Summary of electron affinity, band gap and ionisation energy in films that contain sodium

Below are 9 films that contain sodium with their electron affinity, band gap and ionisation energy, all computed at the PBE+D3(BJ) level using VASP. The structures had been relaxed beforehand with PBE.

| crystal | crystal structure | film | electron affinity (eV) | band gap (eV) | ionisation energy (eV) |
|---|---|---|---|---|---|
| NaAgO(110) | half-Heusler | 6.0 Å | 3.50 | 0.46 | 3.96 |
| Na3P(0001) | P6_3/mmc | 13.3 Å | 2.21 | 0.46 | 2.67 |
| CsNa2BO3(100) | Pmmn | 14.7 Å | 2.06 | 2.03 | 4.09 |
| Na2LiGaAs2(110) | Cmce | 13.9 Å | 3.42 | 0.71 | 4.12 |
| NaBiSeS(100) | Pmn2_1 | 8.4 Å | 3.89 | 0.62 | 4.51 |
| NaGaSe2(101) | I4/mcm | 9.9 Å | 3.46 | 1.90 | 5.37 |
| Na2ClF(110) | P4/mmm | 13.3 Å | 1.72 | 4.97 | 6.69 |
| Na2HgO2(110) | I4/mmm | 9.8 Å | 2.88 | 1.92 | 4.79 |
| K4NaCl5(100) | C2/m | 12.8 Å | 1.10 | 3.72 | 4.82 |

Of all entries, NaBiSeS(100) has the largest electron affinity, at 3.89 eV, and K4NaCl5(100) the smallest, at 1.10 eV. Across the table, band gap and electron affinity mostly move in opposite directions, a larger band gap usually meaning a smaller electron affinity. Despite a band gap of 1.90 eV, larger than the 0.46 eV of Na3P(0001), NaGaSe2(101) has an electron affinity of 3.46 eV, which is larger than the 2.21 eV of Na3P(0001).